We calculated the minimum direct gaps for 8 crystals of two elements with PBE+D3(BJ) in SIESTA 5.4.2, and the results are listed below. Keep in mind that the structures were first relaxed with LDA, and only then were the values calculated with another method. You do not need a calculation for the mean atomic mass: it comes straight from the formula.

| crystal | mean atomic mass (u) | minimum direct gap (eV) |
|---|---|---|
| SiO2 (C222_1) | 20 | 6.110 |
| SiC (R3m) | 20 | 2.824 |
| P3N5 (Imm2) | 20 | 3.139 |
| AlP (wurtzite) | 29 | 2.496 |
| GeO2 (P3_221) | 35 | 3.586 |
| Ga2O3 (C2/m) | 37 | 2.484 |
| AlAs (wurtzite) | 51 | 1.992 |
| CdSb (Pbca) | 117 | 0.436 |

There is a tendency here: a higher mean atomic mass usually goes along with a smaller minimum direct gap. Here is one case that does not fit: the mean atomic mass is 35 u for GeO2 and 20 u for SiC, while the minimum direct gap is 3.586 eV for GeO2 and 2.824 eV for SiC, so GeO2 has the larger minimum direct gap of the two. The largest minimum direct gap belongs to SiO2 (6.110 eV), and the smallest to CdSb (0.436 eV).